Below you find the density and Young's modulus of 9 crystals that contain arsenic. None of these values were measured. They were calculated with GFN1-xTB in tblite 0.8.0.

\begin{tabular}{lrrr}
\hline
crystal & structure & density (g/cm³) & Young's modulus (GPa) \\
\hline
AlGaInAs3 & Fdd2 & 5.1 & 55.1 \\
In5AsP3N & P1 & 5.1 & 61.2 \\
In3AsP2 & Cc & 4.9 & 56.9 \\
In3AsP2 & Pm & 4.9 & 55.2 \\
Al2GaAs3 & Cc & 4.3 & 74.5 \\
B4AsP3 & I-42m & 3.6 & 311.6 \\
Al5GaAs3P3 & Cm & 3.3 & 85.9 \\
Al7GaAs4P4 & Pmm2 & 3.3 & 86.7 \\
Al2AsP & Ima2 & 3.1 & 86.3 \\
\hline
\end{tabular}

A pattern appears when we sort by Young's modulus. As the Young's modulus becomes higher, the density mostly becomes lower. Some crystals may break the pattern. Take In5AsP3N and In3AsP2 (Pm) as a counterexample. Their Young's modulus values are 61.2 GPa and 55.2 GPa. Their density values are 5.1 g/cm³ and 4.9 g/cm³. So In5AsP3N has the higher Young's modulus, but its density is higher. Here is one more case that does not follow the tendency. It concerns B4AsP3 and Al2AsP. B4AsP3 has a higher Young's modulus than Al2AsP (311.6 GPa and 86.3 GPa). But B4AsP3 has a higher density (3.6 g/cm³ and 3.1 g/cm³). Let us start with the Young's modulus. B4AsP3 has the highest Young's modulus in the table, at 311.6 GPa. AlGaInAs3 has the lowest, at 55.1 GPa.